## Calculated effective hole mass and formation energy for crystals that contain gallium

We calculate the effective hole mass and formation energy of 10 crystals that contain gallium with PBEsol in VASP and collect the values in the table below.

| crystal | hole mass (mₑ) | formation energy (eV/atom) |
|---|---|---|
| Al2Ga2As3P (R3m) | 0.2 | −0.400 |
| NaGa2AgSe4 (I-4) | 0.3 | −0.599 |
| Al2Ga2Bi2S9 (Pbam) | 1.9 | −0.634 |
| Zn2GaAgS4 (Pmn2_1) | 0.4 | −0.663 |
| MgGa2S4 (Cccm) | 0.6 | −0.814 |
| Sc2AlGa2N5 (R3m) | 0.7 | −1.134 |
| Al9GaIn2N12 (P31m) | 0.7 | −1.141 |
| Y3AlGaN5 (Cm) | 0.5 | −1.284 |
| SrHfGa2O6 (R32) | 2.2 | −2.495 |
| CsGaF4 (I-4m2) | 5.4 | −2.685 |

The effective hole mass peaks at 5.4 mₑ for CsGaF4 and bottoms out at 0.2 mₑ for Al2Ga2As3P. A higher formation energy tends to go with a smaller effective hole mass. Al2Ga2Bi2S9 breaks the pattern relative to Y3AlGaN5. Its formation energy is higher (−0.634 eV/atom against −1.284 eV/atom), and still its effective hole mass is larger (1.9 mₑ against 0.5 mₑ).